Table of gap between filled and empty levels, outward shift of the neighbours and maximum shift of a host atom for point defects in crystals that contain oxygen

The table lists 19 point defects in crystals that contain oxygen. For each one it gives the gap between filled and empty levels, outward shift of the neighbours and maximum shift of a host atom. All values were calculated with PBE in VASP.

| crystal | crystal structure | defect | gap between filled and empty levels (eV) | mean outward shift of neighbours (Å) | max. shift of a host atom (Å) |
|---|---|---|---|---|---|
| MgO | rock salt | O vacancy, cell of 31 atoms | 3.012 | 0.013 | 0.01 |
| Mg3ZnO4 | Pm-3m | O vacancy (next to 6 Mg), cell of 31 atoms | 1.375 | 0.020 | 0.02 |
| MgZn4O5 | Cm | Mg-on-Zn antisite (site 1 of 4), cell of 30 atoms | 1.223 | -0.020 | 0.03 |
| Ba2ZrTiO6 | P4mm | O vacancy (next to 2 Zr), cell of 29 atoms | 0.000 | 0.039 | 0.07 |
| Li4CoCuO4 | P2/m | Cu-on-Co antisite, cell of 40 atoms | 0.000 | 0.100 | 0.10 |
| Li5CuSO2 | P4/mmm | S-on-Cu antisite, cell of 36 atoms | 0.000 | 0.102 | 0.10 |
| Li2TaNbO6 | R3 | O vacancy (site 1 of 2), cell of 39 atoms | 0.428 | 0.062 | 0.15 |
| LiNbO3 | R3c | Li vacancy, cell of 39 atoms | 0.000 | 0.114 | 0.15 |
| MgCdSn2O6 | R3 | Mg vacancy, cell of 39 atoms | 0.000 | 0.133 | 0.16 |
| YZnAsO | P4/nmm | Y-on-Zn antisite, cell of 32 atoms | 0.000 | 0.127 | 0.20 |
| Ga2CoO4 | spinel | Ga vacancy, cell of 27 atoms | 0.000 | 0.183 | 0.22 |
| LiTaO3 | Cmcm | Ta-on-Li antisite, cell of 30 atoms | 0.000 | -0.033 | 0.24 |
| MgCr2O4 | I4_1/amd | Cr vacancy, cell of 27 atoms | 0.000 | 0.187 | 0.27 |
| Mg2ZnO3 | Immm | O vacancy (site 2 of 2), cell of 29 atoms | 2.107 | -0.045 | 0.27 |
| AlGa2InO6 | Cm | O vacancy (next to 1 Ga), cell of 29 atoms | 2.164 | -0.271 | 0.27 |
| Zn5CdO6 | P3m1 | O vacancy (site 5 of 6), cell of 35 atoms | 0.133 | -0.166 | 0.30 |
| HfSi2SnO8 | I-4m2 | Si-on-Sn antisite, cell of 48 atoms | 2.273 | -0.076 | 0.32 |
| AlAgO2 | R-3m | O vacancy, cell of 27 atoms | 0.898 | -0.064 | 0.55 |
| Rb3NbO8 | I-42m | O vacancy (5-fold site), cell of 23 atoms | 2.743 | -0.632 | 0.63 |

- The O vacancy in Rb3NbO8 has the smallest outward shift of the neighbours of all entries. The Cr vacancy in MgCr2O4 has the largest outward shift of the neighbours.
- Crystals with a larger gap between filled and empty levels tend to have a smaller outward shift of the neighbours.
- Compare the O vacancy in MgO (gap between filled and empty levels 3.012 eV, outward shift of the neighbours 0.013 Å) with the O vacancy in Zn5CdO6 (gap between filled and empty levels 0.133 eV, outward shift of the neighbours -0.166 Å). The O vacancy in MgO has the larger gap between filled and empty levels, yet the larger outward shift of the neighbours.